Point defects in crystals that contain aluminium, calculated gap between filled and empty levels, distance to the site's neighbours, maximum atomic spin moment and change in volume per atom

The gap between filled and empty levels, distance to the site's neighbours, maximum atomic spin moment and change in volume per atom given here for 7 point defects in crystals that contain aluminium were calculated, with r2SCAN as the method and the unnamed code as the code.

```
crystal	crystal structure	defect	gap between filled and empty levels (eV)	mean distance to neighbours (Å)	max. spin moment of an atom (μB)	change in volume (%)
AlGa2In3N6	Cm	Cd-doped, cell of 36 atoms	0.00	2.19	0.185	0.181
YAlO3	R32	2.38% N	1.48	2.10	0.591	0.335
Mg2AlAgTe4	I-42m	Ti-doped, cell of 40 atoms	0.72	2.70	0.976	0.561
LaAlO3	R-3c	Zn-doped, cell of 70 atoms	0.00	2.00	0.124	0.955
Sr2NbAlO6	Fm-3m	Zn-doped, cell of 40 atoms	0.00	1.99	0.177	1.450
Al3GaO6	Cm	Ge-doped, cell of 40 atoms	0.58	1.88	0.168	1.560
MgAl2O4	Cmcm	Cd-doped, cell of 70 atoms	0.34	2.15	0.282	2.036
```

The maximum atomic spin moment and the gap between filled and empty levels broadly follow each other in this table: where one is larger, the other is mostly larger. An example that does not fit is Cd-doped AlGa2In3N6, whose maximum atomic spin moment (0.185 μB) is larger than that of Ge-doped Al3GaO6 (0.168 μB), although its gap between filled and empty levels (0.00 eV) is smaller than that of Ge-doped Al3GaO6 (0.58 eV).